# Results for crystals that contain selenium: mean nearest-neighbour distance and minimum direct gap

For 9 crystals that contain selenium, the mean nearest-neighbour distance and minimum direct gap were calculated in VASP with r2SCAN+D3(BJ), and the table collects the results.

| crystal | mean nearest-neighbour distance (Å) | minimum direct gap (eV) |
|---|---|---|
| Sb2Te2Se (R-3m) | 2.98 | 0.2 |
| Sb4Te3Se3 (Pm) | 2.85 | 0.5 |
| Zr4Se7S (Pm) | 2.66 | 0.7 |
| Ga2In6Te3Se5 (Pm) | 2.63 | 0.6 |
| Hf2Sn2Se5S3 (Cm) | 2.61 | 1.5 |
| ZrSe3 (P2_1/m) | 2.54 | 0.9 |
| W2Se3S (C2/m) | 2.47 | 1.5 |
| Zn2SeS (P-4m2) | 2.36 | 2.2 |
| AgSbP2Se6 (C2) | 2.32 | 1.4 |

Where the minimum direct gap was larger, the mean nearest-neighbour distance was usually smaller. This did not hold for Hf2Sn2Se5S3 and AgSbP2Se6. Hf2Sn2Se5S3 had a larger minimum direct gap (1.5 eV, against 1.4 eV for AgSbP2Se6), and yet its mean nearest-neighbour distance was larger: 2.61 Å against 2.32 Å. Of all entries, the mean nearest-neighbour distance was largest for Sb2Te2Se (2.98 Å) and smallest for AgSbP2Se6 (2.32 Å).